Calculations with PET-OMat-S in UPET 0.3.1 give the defect formation energy and maximum shift of a host atom of the 7 silicon interstitials shown in the table.

| crystal | crystal structure | defect | defect formation energy (eV) | max. shift of a host atom (Å) |
|---|---|---|---|---|
| Ti2PdIrSi4 | Pm | Si interstitial, cell of 33 atoms | 1.459 | 1.24 |
| Si5GeSn2 | Cm | Si interstitial, cell of 33 atoms | 2.604 | 1.87 |
| Si13Sn | R3m | Si interstitial, cell of 43 atoms | 2.665 | 1.38 |
| Sc2Pt3Si2 | Pbam | Si interstitial, cell of 29 atoms | 2.690 | 0.39 |
| Si2Ge3SnN8 | Pm | Si interstitial, cell of 29 atoms | 3.113 | 0.99 |
| Zn2SiSnO6 | R3 | Si interstitial, cell of 41 atoms | 3.271 | 0.98 |
| BaSi2 | P6/mmm | Si interstitial, cell of 37 atoms | 4.186 | 0.42 |

The defect formation energy is highest for the Si interstitial in BaSi2 and lowest for the Si interstitial in Ti2PdIrSi4, at 4.186 eV and 1.459 eV respectively. A higher defect formation energy mostly goes with a smaller maximum shift of a host atom in this table. The trend does not hold for every pair. The Si interstitial in Zn2SiSnO6 has the higher defect formation energy (3.271 eV against 2.690 eV), yet its maximum shift of a host atom is larger than that of the Si interstitial in Sc2Pt3Si2 (0.98 Å against 0.39 Å). Compare the Si interstitial in Si13Sn and the Si interstitial in Sc2Pt3Si2. Their defect formation energies are close (2.665 eV and 2.690 eV), while their maximum shifts of a host atom are not (1.38 Å and 0.39 Å). The defects carry no charge. Atoms added or removed are exchanged with the pure elements.